Computed values of distance to the site's neighbours and change in volume per atom: point defects in crystals that contain copper

The table lists distance to the site's neighbours and change in volume per atom for 12 point defects in crystals that contain copper, calculated with PET-OMat-S in UPET 0.3.1.

```
crystal    crystal structure                                           defect  mean distance to neighbours (Å)  change in volume (%)
CuP2                  P2_1/c                       Ag-doped, cell of 24 atoms                            2.535                   2.3
CoCu2               fluorite                                         12.5% Ru                            2.467                   1.5
Cu3Sn               P6_3/mmc                                         8.33% Mn                            2.744                   0.8
KVCu2Se4                Ama2                                           25% Co                            2.363                  -0.4
CoCuAg                  P3m1                                           25% Mn                            2.694                   1.9
AlInCu2O4              P-3m1                       Mg-doped, cell of 32 atoms                            1.908                   0.8
InCuSe2                I-42d                                           25% Si                            2.415                  -2.6
BaGa4Cu3              P4/mmm                                         16.7% Co                            2.479                  -2.0
Zn2NiCu                 Pmmm  25% Co, −2.4% biaxial strain in the (010) plane                            2.584                  -1.2
AlCu                    R-3m                       Fe-doped, cell of 32 atoms                            2.662                  -0.7
CeZnCuP2                P3m1                                           25% Hf                            3.053                  -3.4
GaCuSe2                I-42d                       Ni-doped, cell of 32 atoms                            2.359                  -0.4
```

The largest change in volume per atom in the table belongs to Ag-doped CuP2 (2.3 %), the smallest change in volume per atom to CeZnCuP2 with 25% Hf (-3.4 %). Sorting the entries by distance to the site's neighbours does not bring the change in volume per atom into any clear order. CoCuAg with 25% Mn and Fe-doped AlCu have nearly the same distance to the site's neighbours (2.694 Å and 2.662 Å), but their change in volume per atom differs clearly: 1.9 % and -0.7 %.